### Computed surface energy and density of states near the Fermi level for a set of films that contain silicon

For 11 films that contain silicon, the surface energy and density of states near the Fermi level were determined by calculation. The method was PBE and the code was SIESTA.

```
crystal,crystal structure,film,surface energy (J/m²),DOS within 0.2 eV of the Fermi level (states/eV per atom)
Si2GeC(11-20),P3m1,8.7 Å,0.258,0.2
SiPb(10-10),wurtzite,11.5 Å,0.528,0.1
TiSiGe(100),Fdd2,4.9 Å,1.169,0.5
NiRuSiSn(100),Pmn2_1,3.7 Å,1.342,0.6
Ti2SiGe3(100),C2,8.6 Å,1.398,0.6
CoNi2Si6(11-20),P-3m1,3.8 Å,1.459,0.4
CoNiSiGe(010),Pmc2_1,5.9 Å,2.090,0.5
ZrHfCo4Si4(010),C2/m,3.7 Å,2.493,0.9
HfCo2Si2(100),I4/mmm,7.4 Å,2.707,1.0
W2MoSi6(001),Immm,9.7 Å,2.793,0.5
TiCoSi(100),Pnma,9.2 Å,2.808,0.8
```

The surface energy is highest for TiCoSi(100), at 2.808 J/m², and lowest for Si2GeC(11-20), at 0.258 J/m². In broad terms, the density of states near the Fermi level tends to be higher where the surface energy is higher.

Comparing CoNiSiGe(010) with NiRuSiSn(100) illustrates a departure from the trend. With a surface energy of 2.090 J/m² against 1.342 J/m², CoNiSiGe(010) might be expected to follow the pattern, yet its density of states near the Fermi level of 0.5 states/eV per atom is lower than the 0.6 states/eV per atom found for NiRuSiSn(100). Likewise, W2MoSi6(001) exceeds Ti2SiGe3(100) in surface energy, with a higher value of 2.793 J/m² against 1.398 J/m², whilst its density of states near the Fermi level of 0.5 states/eV per atom is lower than the 0.6 states/eV per atom obtained for Ti2SiGe3(100). A mean surface energy of 2.311 J/m² is obtained for the 5 crystals that contain cobalt, as opposed to 1.248 J/m² for the rest of the set.